For each of 7 films that contain magnesium, the table gives electron affinity and minimum direct gap. These are LDA results obtained with SIESTA 5.4.2. Structures: relaxed with r2SCAN prior to these calculations.

```json
[
  {"crystal": "Mg2SeS(110)", "crystal structure": "P4/mmm", "film": "13.3 Å", "electron affinity (eV)": 3.40, "minimum direct gap (eV)": 2.09},
  {"crystal": "MgHgTe2(11-20)", "crystal structure": "R3m", "film": "9.2 Å", "electron affinity (eV)": 4.11, "minimum direct gap (eV)": 1.48},
  {"crystal": "Mg2TaN3(010)", "crystal structure": "C2/m", "film": "13.9 Å", "electron affinity (eV)": 4.37, "minimum direct gap (eV)": 0.25},
  {"crystal": "Mg3HgSe2S2(11-20)", "crystal structure": "P3m1", "film": "10.4 Å", "electron affinity (eV)": 4.02, "minimum direct gap (eV)": 1.90},
  {"crystal": "MgHf2O5(001)", "crystal structure": "Cmcm", "film": "5.2 Å", "electron affinity (eV)": 2.26, "minimum direct gap (eV)": 3.78},
  {"crystal": "MgZn4S5(100)", "crystal structure": "Imm2", "film": "3.8 Å", "electron affinity (eV)": 3.16, "minimum direct gap (eV)": 3.34},
  {"crystal": "MgPb3S4(10-10)", "crystal structure": "R-3m", "film": "3.5 Å", "electron affinity (eV)": 4.18, "minimum direct gap (eV)": 0.30}
]
```

The largest electron affinity belongs to Mg2TaN3(010), at 4.37 eV. The smallest belongs to MgHf2O5(001), at 2.26 eV. Electron affinity and minimum direct gap give opposite orders of the crystals throughout.